## Table of distance to the site's neighbours and substitution energy for a set of germanium-doped crystals

The following table gives calculated values for 16 germanium-doped crystals. The distance to the site's neighbours and substitution energy were computed with PET-OMat-S, and all runs were performed with UPET.

```
crystal      crystal structure                                                             defect  mean distance to neighbours (Å)  substitution energy (eV)
La6GaAs                 P4/mmm                                         Ge-doped, cell of 32 atoms                           3.4419                      0.64
Bi2Sb2Te3S3                  –                                  Ge-doped, sheet, cell of 20 atoms                           2.9098                      0.36
Al3Ru2                  I4/mmm                                         Ge-doped, cell of 25 atoms                           2.7980                      0.31
Cu2AgSn                 Pmn2_1                                         Ge-doped, cell of 32 atoms                           2.7934                      0.22
V6GaSi                    Pm-3                                         Ge-doped, cell of 32 atoms                           2.6832                      0.53
MgCuBi            half-Heusler                                         Ge-doped, cell of 24 atoms                           2.5821                     −0.04
AlGa2As3                    Cm                                         Ge-doped, cell of 24 atoms                           2.5196                      1.30
GaInP2                      Pm                                         Ge-doped, cell of 24 atoms                           2.5148                      1.40
MnCo2Si                Heusler                                         Ge-doped, cell of 32 atoms                           2.4742                      0.79
VCoSi             half-Heusler                                         Ge-doped, cell of 24 atoms                           2.3837                      0.49
CoNiSi4                 P4/mmm  Ge-doped, −1% biaxial strain in the (001) plane, cell of 24 atoms                           2.3628                      0.62
HfNi2Si2                I4/mmm                                         Ge-doped, cell of 45 atoms                           2.3331                      0.74
AlGaPN                    P3m1                                         Ge-doped, cell of 36 atoms                           2.1170                      1.14
Si5PbC6                     Cm                                         Ge-doped, cell of 24 atoms                           2.0258                      1.02
AlN                   wurtzite                                         Ge-doped, cell of 36 atoms                           1.8983                      3.16
Si3N4                   P6_3/m                                         Ge-doped, cell of 28 atoms                           1.8362                      2.55
```

Of the crystals in the table, Ge-doped AlN has the highest substitution energy, at 3.16 eV, and Ge-doped MgCuBi the lowest, at −0.04 eV. Crystals with a higher substitution energy tend to have a smaller distance to the site's neighbours, although the relation is not strict. One departure from the trend concerns Ge-doped La6GaAs and Ge-doped MgCuBi. With a substitution energy of 0.64 eV, Ge-doped La6GaAs lies above Ge-doped MgCuBi at −0.04 eV, but its distance to the site's neighbours, 3.4419 Å, is larger than that of Ge-doped MgCuBi, 2.5821 Å. For the 3 entries that contain nitrogen, the mean substitution energy amounts to 2.28 eV, as against 0.64 eV for the remainder.